### Mean nearest-neighbour distances of crystals of space group Pnma

The table below collects the mean nearest-neighbour distances for 11 crystals of space group Pnma, computed with CHGNet 0.3.0 in the chgnet package. Keep in mind that the mean atomic mass is not an output of the calculations, because the formula fixes it.

```
crystal   mean nearest-neighbour distance (Å)  mean atomic mass (u)
LiFeAsO4                                 1.84                    29
ScAlO3                                   1.85                    24
CoB                                      1.96                    35
CaRuO3                                   2.08                    38
FeCoP                                    2.20                    49
NbMnP                                    2.39                    60
PtSi                                     2.42                   112
SrH2                                     2.47                    30
TiSi                                     2.47                    38
HfPdSi                                   2.58                   104
HfMoSi                                   2.62                   101
```

Of all the crystals here, HfMoSi gives the largest mean nearest-neighbour distance, 2.62 Å, and LiFeAsO4 the smallest mean nearest-neighbour distance, 1.84 Å. There's a trend here: go to a larger mean nearest-neighbour distance and the mean atomic mass tends to be higher too. Not every pair fits. With 2.47 Å, SrH2 has a larger mean nearest-neighbour distance than FeCoP (2.20 Å), and still its mean atomic mass of 30 u is lower than that of FeCoP, 49 u. Similar mean nearest-neighbour distance doesn't mean similar mean atomic mass, as NbMnP (2.39 Å) and PtSi (2.42 Å) show with a mean atomic mass of 60 u and 112 u respectively.